## The change in volume per atom, gap between filled and empty levels and maximum atomic spin moment of point defects in crystals that contain silicon

For 11 point defects in crystals that contain silicon we list here the change in volume per atom, gap between filled and empty levels and maximum atomic spin moment, which were obtained from calculations with PBE, carried out in the unnamed plane-wave code.

```json
[
  {"crystal": "ScInSiGeO7", "crystal structure": "P1", "defect": "N-doped, cell of 33 atoms", "change in volume (%)": 0.9, "gap between filled and empty levels (eV)": 1.189, "max. spin moment of an atom (μB)": 0.568},
  {"crystal": "Si2GeO6", "crystal structure": "C2", "defect": "2.78% N", "change in volume (%)": 0.4, "gap between filled and empty levels (eV)": 1.090, "max. spin moment of an atom (μB)": 0.542},
  {"crystal": "HfSiO4", "crystal structure": "I4_1/amd", "defect": "N-doped, cell of 36 atoms", "change in volume (%)": 0.6, "gap between filled and empty levels (eV)": 0.715, "max. spin moment of an atom (μB)": 0.493},
  {"crystal": "SiO2", "crystal structure": "P6_322", "defect": "As-doped, cell of 36 atoms", "change in volume (%)": 2.1, "gap between filled and empty levels (eV)": 0.000, "max. spin moment of an atom (μB)": 0.298},
  {"crystal": "Sc2Si2O7", "crystal structure": "C2/m", "defect": "Sn-doped, cell of 55 atoms", "change in volume (%)": 1.0, "gap between filled and empty levels (eV)": 0.305, "max. spin moment of an atom (μB)": 0.174},
  {"crystal": "Cs3La3Si2I4", "crystal structure": "Cc", "defect": "Ca-doped, cell of 24 atoms", "change in volume (%)": -0.1, "gap between filled and empty levels (eV)": 0.039, "max. spin moment of an atom (μB)": 0.151},
  {"crystal": "ZrHfSi2O8", "crystal structure": "I-4m2", "defect": "Bi-doped, cell of 48 atoms", "change in volume (%)": 1.9, "gap between filled and empty levels (eV)": 0.099, "max. spin moment of an atom (μB)": 0.143},
  {"crystal": "ScInSi2O7", "crystal structure": "C2", "defect": "Zn-doped, cell of 44 atoms", "change in volume (%)": -0.5, "gap between filled and empty levels (eV)": 0.000, "max. spin moment of an atom (μB)": 0.111},
  {"crystal": "TiSiC2", "crystal structure": "R3m", "defect": "P-doped, cell of 48 atoms", "change in volume (%)": 2.0, "gap between filled and empty levels (eV)": 0.000, "max. spin moment of an atom (μB)": 0.092},
  {"crystal": "Mg2SiSnO6", "crystal structure": "R3", "defect": "Ga-doped, cell of 40 atoms", "change in volume (%)": -1.2, "gap between filled and empty levels (eV)": 0.000, "max. spin moment of an atom (μB)": 0.083},
  {"crystal": "Mg2SiGeO6", "crystal structure": "R3", "defect": "In-doped, cell of 40 atoms", "change in volume (%)": 4.4, "gap between filled and empty levels (eV)": 0.000, "max. spin moment of an atom (μB)": 0.078}
]
```

The maximum atomic spin moments range from 0.078 μB for In-doped Mg2SiGeO6 up to 0.568 μB for N-doped ScInSiGeO7. A tendency can be seen between the two properties, in that a larger maximum atomic spin moment usually comes with a larger gap between filled and empty levels. The tendency does not hold everywhere. Compared with Bi-doped ZrHfSi2O8, As-doped SiO2 has the larger maximum atomic spin moment (0.298 μB against 0.143 μB) but a gap between filled and empty levels that is smaller, 0.000 eV against 0.099 eV. The 3 crystals that contain germanium have a mean maximum atomic spin moment of 0.396 μB, whereas the others average 0.193 μB.